**Calculated minimum optical phonon frequency, shear modulus and transverse speed of sound for crystals of space group Cm**

Here are minimum optical phonon frequency, shear modulus and transverse speed of sound for 15 crystals of space group Cm. None of these are measured. They were calculated with PET-OMat-S in UPET 0.3.1.

```
crystal      min. optical phonon at Γ (cm⁻¹)  shear modulus (GPa)  transverse speed of sound (km/s)
BiAsSe4                                31.49                10.49                              1.32
MgZnCd2Se4                             40.54                17.91                              1.94
Al4BiSb3                               37.51                25.57                              2.37
Co2NiRuSi8                             79.69                39.33                              2.77
Nb3Te5Se                               68.07                41.26                              2.39
CoCu4Ag                               112.57                42.28                              2.15
WMoN3F3                                51.27                43.71                              2.99
Si10GeSn                               58.24                52.48                              4.18
Co3NiRuSi10                            83.79                53.44                              3.23
CoCu5Pt                                89.45                54.18                              2.22
CoNiRu2Si8                            101.18                55.41                              3.20
Zr2SiC3                               165.72                92.41                              4.09
CrRh10W                                86.54               112.59                              3.00
Si4PbC5                               123.37               149.23                              5.28
Si4SnC5                               156.06               152.87                              6.03
```

As a rule, a higher minimum optical phonon frequency comes with a higher shear modulus. The rule is not strict. The tendency does not hold for Co2NiRuSi8 and WMoN3F3. The minimum optical phonon frequency is 79.69 cm⁻¹ for Co2NiRuSi8 and 51.27 cm⁻¹ for WMoN3F3. The shear modulus is 39.33 GPa for Co2NiRuSi8 and 43.71 GPa for WMoN3F3, so lower for Co2NiRuSi8.